Data set on crystals of space group Pm: volume per atom and formation energy

The table below lists the volume per atom and formation energy of 16 crystals of space group Pm, as calculated with r2SCAN in VASP 6.6.1. No calculation is involved in the mean atomic mass, which is determined by the formula.

| crystal | mean atomic mass (u) | volume per atom (Å³) | formation energy (eV/atom) |
|---|---|---|---|
| Al5In3Sb3As2P3 | 68.0 | 26.143 | -0.39 |
| Ga2InAs3 | 79.8 | 24.561 | -0.41 |
| GaInAsP | 72.6 | 24.172 | -0.40 |
| Al2Ga3InAs6 | 69.0 | 23.684 | -0.49 |
| Cu2Ag10Sn3Sb | 105.2 | 18.213 | 0.06 |
| TaNbP2 | 84.0 | 17.930 | -0.50 |
| Pt7IrSi8 | 111.4 | 14.951 | -0.72 |
| HfTi2NbSi8 | 49.3 | 14.865 | -0.51 |
| Ni2Pd4Ge2Sn | 89.7 | 14.731 | -0.42 |
| Zr5HfN4 | 69.1 | 14.430 | -1.65 |
| CoPdPt2Si4 | 83.5 | 14.061 | -0.60 |
| HfTiN | 80.1 | 13.810 | -1.42 |
| HfTiNb2O8 | 45.0 | 11.648 | -3.19 |
| Si5SnN8 | 26.5 | 11.299 | -0.98 |
| Ta2VCN2 | 75.5 | 10.923 | -0.92 |
| Hf2TiSiO8 | 46.7 | 10.745 | -3.41 |

Of the crystals listed, Al5In3Sb3As2P3 has the largest volume per atom, 26.143 Å³, and Hf2TiSiO8 has the smallest volume per atom, 10.745 Å³. In general, the volume per atom is larger where the formation energy is higher.

A counterexample is Cu2Ag10Sn3Sb, whose formation energy (0.06 eV/atom) is higher than that of Ga2InAs3 (-0.41 eV/atom) but whose volume per atom (18.213 Å³) is smaller than the value for Ga2InAs3 (24.561 Å³). Averaged over the 4 crystals that contain indium, the volume per atom is 24.640 Å³. For the remaining crystals the mean is 13.967 Å³.